Table of net spin moment per atom and mean nearest-neighbour distance for single layers

We ran LDA calculations in the unnamed code for 8 single layers. The table shows the resulting net spin moment per atom and mean nearest-neighbour distance.

```json
[
  {"crystal": "Ta3CrTe3Se5", "net moment per atom (μB)": 0.10, "mean nearest-neighbour distance (Å)": 2.518},
  {"crystal": "Ta3CrTe7Se", "net moment per atom (μB)": 0.10, "mean nearest-neighbour distance (Å)": 2.615},
  {"crystal": "Ta3CrSe8", "net moment per atom (μB)": 0.12, "mean nearest-neighbour distance (Å)": 2.494},
  {"crystal": "Ta3CrTe4Se4", "net moment per atom (μB)": 0.18, "mean nearest-neighbour distance (Å)": 2.559},
  {"crystal": "Ta3CrTe8", "net moment per atom (μB)": 0.20, "mean nearest-neighbour distance (Å)": 2.669},
  {"crystal": "VO2", "net moment per atom (μB)": 0.33, "mean nearest-neighbour distance (Å)": 1.905},
  {"crystal": "NiBr2", "net moment per atom (μB)": 0.67, "mean nearest-neighbour distance (Å)": 2.463},
  {"crystal": "MnBr2", "net moment per atom (μB)": 1.67, "mean nearest-neighbour distance (Å)": 2.619}
]
```

Compare Ta3CrTe7Se and MnBr2. The mean nearest-neighbour distance is nearly equal (2.615 Å and 2.619 Å). The net spin moment per atom, however, is 0.10 μB and 1.67 μB. Mean nearest-neighbour distance and net spin moment per atom seem unrelated in this set of crystals. Neither follows the other in a clear way. Of the crystals listed, 5 contain tantalum. Their net spin moment per atom averages 0.14 μB, against 0.89 μB for the others.